Table of density and volume per atom for crystals that contain palladium

Listed here are 11 crystals that contain palladium with their density and volume per atom. The values were calculated with PET-OMat-S, using UPET. The column of mean atomic mass is fixed by the formula of each crystal and is not a computed result.

| crystal | density (g/cm³) | mean atomic mass (u) | volume per atom (Å³) |
|---|---|---|---|
| InAuPdPt (Pmm2) | 14.761 | 153.3 | 17.247 |
| NiPdPt2 (Pmmm) | 15.991 | 138.8 | 14.416 |
| AuPd3 (I4/mmm) | 13.454 | 129.1 | 15.929 |
| Pd3Pt3Si2Ge (Amm2) | 12.629 | 114.8 | 15.097 |
| PdPtSiGe (Pmn2_1) | 10.442 | 100.6 | 15.991 |
| AlFeNi3Pd3 (P-4m2) | 9.239 | 72.3 | 12.990 |
| Co2Ni3Pd (P3m1) | 9.474 | 66.7 | 11.696 |
| Ni3PdRu4Si4 (Pm) | 8.754 | 66.6 | 12.632 |
| Co6NiPd (Pmm2) | 9.397 | 64.8 | 11.457 |
| FeCoPd2B2 (Fmm2) | 9.138 | 58.2 | 10.577 |
| Na2PdH4 (I4/mmm) | 2.824 | 22.3 | 13.139 |

As a rule, though not without exceptions, the crystals whose mean atomic mass is higher also have the larger volume per atom. Compared with PdPtSiGe, NiPdPt2 has the higher mean atomic mass (138.8 u against 100.6 u) and yet the smaller volume per atom (14.416 Å³ against 15.991 Å³).